Using VASP 6.6.1 with r2SCAN, we calculated the maximum atomic spin moments of 10 crystals of space group Fd-3m. The table summarizes the values. Before these calculations, the structures were relaxed with PBE+U. The mean atomic mass is taken from the formula of each crystal and was not calculated. The calculations do not establish that every crystal here can be made, and a few exist only on paper.

| crystal | max. spin moment of an atom (μB) | mean atomic mass (u) |
|---|---|---|
| Mn2Sn2O7 | 4.2 | 42 |
| Mn2Ni2OF6 | 4.6 | 32 |
| Mg2Co2OF6 | 2.7 | 27 |
| Mn2Zn2OF6 | 4.6 | 34 |
| Ta2Co2O6F | 2.6 | 54 |
| Mn2Co2OF6 | 4.6 | 33 |
| LiCoO2 | 0.0 | 24 |
| V2Bi2O7 | 1.1 | 57 |
| Sc2Mn2O7 | 2.9 | 28 |
| CsNi2F6 | 1.4 | 40 |

In this table, the maximum atomic spin moment and the mean atomic mass show no clear relation to each other. The 5 crystals that contain manganese have a mean maximum atomic spin moment of 4.2 μB. For the others, the mean is 1.6 μB.